## Calculated densities of states near the Fermi level in crystals of three elements

Calculations with AM05 in VASP gave densities of states near the Fermi level for 10 crystals of three elements. The table collects the results. Relaxation of the structures was done separately, with r2SCAN. The mean atomic mass is taken from the formula, not from the calculations.

\begin{tabular}{lrrr}
\hline
crystal & structure & mean atomic mass (u) & DOS within 0.2 eV of the Fermi level (states/eV per atom) \\
\hline
HfMoN2 & P-3m1 & 76 & 0.32 \\
TaNbN2 & P3m1 & 75 & 0.25 \\
ZrTiS4 & R-3m & 45 & 0.45 \\
Co2WMo & Cmmm & 99 & 0.67 \\
CrWN2 & Pmm2 & 66 & 0.63 \\
Ca2Ni2O5 & P4/mmm & 31 & 0.74 \\
CuSbS2 & R3m & 62 & 0.57 \\
TaNbP2 & P3m1 & 84 & 0.53 \\
Ta2SiGe3 & C2 & 101 & 0.30 \\
TaNbAs2 & P3m1 & 106 & 1.28 \\
\hline
\end{tabular}

No clear link between the mean atomic mass and the density of states near the Fermi level appears in these data. The density of states near the Fermi level is highest for TaNbAs2 (1.28 states/eV per atom). It is lowest for TaNbN2 (0.25 states/eV per atom).